The mean nearest-neighbour distance and minimum direct gap of crystals that contain nitrogen, calculated

For 9 crystals that contain nitrogen, the table shows mean nearest-neighbour distance and minimum direct gap. These are results of LDA calculations run in SIESTA 5.4.2. The mean atomic mass comes from the formula, not from the calculations.

| crystal | structure | mean nearest-neighbour distance (Å) | minimum direct gap (eV) | mean atomic mass (u) |
|---|---|---|---|---|
| BN | P-6m2 | 1.4458 | 4.17 | 12 |
| Al2GaN3 | I-4m2 | 1.8885 | 3.59 | 28 |
| Si3N4 | Fd-3m | 1.7978 | 3.32 | 20 |
| Y2BrNF2 | P-6m2 | 2.3529 | 2.42 | 52 |
| ScAl2GaN4 | R3m | 2.0720 | 2.25 | 28 |
| BC2N | Pmm2 | 1.5387 | 1.90 | 12 |
| Sc2InN3 | Immm | 2.2054 | 1.52 | 41 |
| KTiCuN2 | P-4m2 | 2.1467 | 1.37 | 36 |
| ZnGe2SnN4 | Cm | 1.9005 | 0.80 | 48 |

As a rule, though with exceptions, a crystal with a higher mean atomic mass here also has a larger mean nearest-neighbour distance. Not every pair follows the tendency. ZnGe2SnN4 has a higher mean atomic mass than KTiCuN2 (48 u and 36 u), but its mean nearest-neighbour distance is smaller (1.9005 Å and 2.1467 Å).